For 14 point defects in crystals that contain oxygen, the change in volume per atom, distance to the site's neighbours and gap between filled and empty levels given here were computed at the PBEsol level using the unnamed code.

```
crystal,crystal structure,defect,change in volume (%),mean distance to neighbours (Å),gap between filled and empty levels (eV)
TiO2,Pbcn,6.25% Ga,0.224,1.984,0.000
Cs2O,Pnnm,"Cl-doped, cell of 24 atoms",13.922,3.263,0.000
CdSnO3,R-3,"F-doped, cell of 40 atoms",1.523,2.283,0.000
BaLa2PdO5,P4/mbm,"In-doped, cell of 36 atoms",1.914,2.080,0.000
Zn3GaInO6,R3m,"Sn-doped, cell of 44 atoms",0.532,2.121,0.000
Al2Ga2SnO8,C2/m,2.5% Cl,2.803,2.415,0.000
CrBO3,R-3c,"Sn-doped, cell of 40 atoms",3.632,2.067,0.000
Al2O3,R-3c,"Cl-doped, cell of 40 atoms",5.606,2.228,0.000
Ba2LaRuO6,R-3,"N-doped, cell of 30 atoms",0.349,1.687,0.016
Zr2HfGeO8,Pm,"Ga-doped, cell of 24 atoms",-3.170,1.934,0.040
ZrO2,P4_2/nmc,"Au-doped, cell of 48 atoms",1.993,1.999,0.393
Si2GeO6,C2,"Bi-doped, cell of 36 atoms",3.493,2.088,0.426
Al2SiGeO7,Cm,"Sb-doped, cell of 44 atoms",1.471,1.948,0.495
ZnAl2O4,spinel,12.5% Se,1.933,2.148,2.043
```

There is a general tendency for the distance to the site's neighbours to increase along with the change in volume per atom, with some departures from it. One departure concerns Sn-doped CrBO3 and F-doped CdSnO3. The change in volume per atom is 3.632 % for Sn-doped CrBO3 and 1.523 % for F-doped CdSnO3, while the distance to the site's neighbours is 2.067 Å and 2.283 Å respectively, so the distance to the site's neighbours of Sn-doped CrBO3 is smaller despite the larger change in volume per atom. Of all entries, Cl-doped Cs2O shows the largest change in volume per atom (13.922 %). At the other end stands Ga-doped Zr2HfGeO8, with -3.170 %.